Table of calculated density of states near the Fermi level, outward shift of the neighbours and maximum shift of a host atom: nitrogen vacancies

For 20 nitrogen vacancies, the density of states near the Fermi level, outward shift of the neighbours and maximum shift of a host atom were calculated with r2SCAN using VASP 6.6.1, and the results are given in the table.

```
crystal	crystal structure	defect	DOS within 0.4 eV of the Fermi level (states/eV per atom)	mean outward shift of neighbours (Å)	max. shift of a host atom (Å)
ScN	rock salt	N vacancy, cell of 31 atoms	0.099	0.07	0.1
Al4Ga2As3N3	P3m1	N vacancy (next to 4 Al), cell of 35 atoms	0.146	0.06	0.6
MgHf3N4	Pm-3m	N vacancy (next to 4 Hf and 2 Mg), cell of 31 atoms	0.179	0.06	0.1
Zr2TaC2N	I4/mmm	N vacancy, cell of 29 atoms	0.257	0.09	0.1
ZrHf2CN2	P-3m1	N vacancy, cell of 23 atoms	0.264	0.04	0.0
ZrN	NiAs type	N vacancy, cell of 35 atoms	0.281	0.04	0.1
ZrHfN2	R-3m	N vacancy, cell of 27 atoms	0.324	0.04	0.0
ZrTiN2	P-6m2	N vacancy, cell of 35 atoms	0.326	0.05	0.2
Ti5CN4	C2/m	N vacancy (site 1 of 2), cell of 29 atoms	0.362	0.09	0.1
ZrNbCN	P4/mmm	N vacancy, cell of 31 atoms	0.367	0.05	0.1
HfTi2N3	I4/mmm	N vacancy (next to 4 Hf and 2 Ti), cell of 29 atoms	0.389	0.02	0.0
WMo3N4	P-6m2	N vacancy (next to 6 Mo), cell of 31 atoms	0.391	-0.02	0.1
HfTi3N4	R-3m	N vacancy (next to 6 Ti), cell of 31 atoms	0.396	0.07	0.1
Hf8N5	P-4m2	N vacancy (site 4 of 4), cell of 25 atoms	0.403	0.04	0.1
HfTi5N6	P2/m	N vacancy (site 3 of 4), cell of 23 atoms	0.405	0.06	0.1
ZrTi3N4	Pm-3m	N vacancy (next to 6 Ti), cell of 31 atoms	0.410	0.14	0.1
HfTiN	Cmmm	N vacancy (next to 2 Hf and 4 Ti), cell of 23 atoms	0.510	0.05	0.1
SrN2	I4/mmm	N vacancy, cell of 23 atoms	0.520	-0.51	0.5
TiVCN	P4/mmm	N vacancy, cell of 31 atoms	0.538	0.09	0.1
Ti8N5	P-4m2	N vacancy (site 3 of 4), cell of 25 atoms	0.595	0.02	0.1
```

No clear relation between density of states near the Fermi level and outward shift of the neighbours is apparent in this table. For the N vacancy in HfTiN and the N vacancy in SrN2, the density of states near the Fermi level is almost identical (0.510 states/eV per atom against 0.520 states/eV per atom), whereas the outward shift of the neighbours differs clearly (0.05 Å against -0.51 Å). The density of states near the Fermi level is highest for the N vacancy in Ti8N5 (0.595 states/eV per atom) and lowest for the N vacancy in ScN (0.099 states/eV per atom).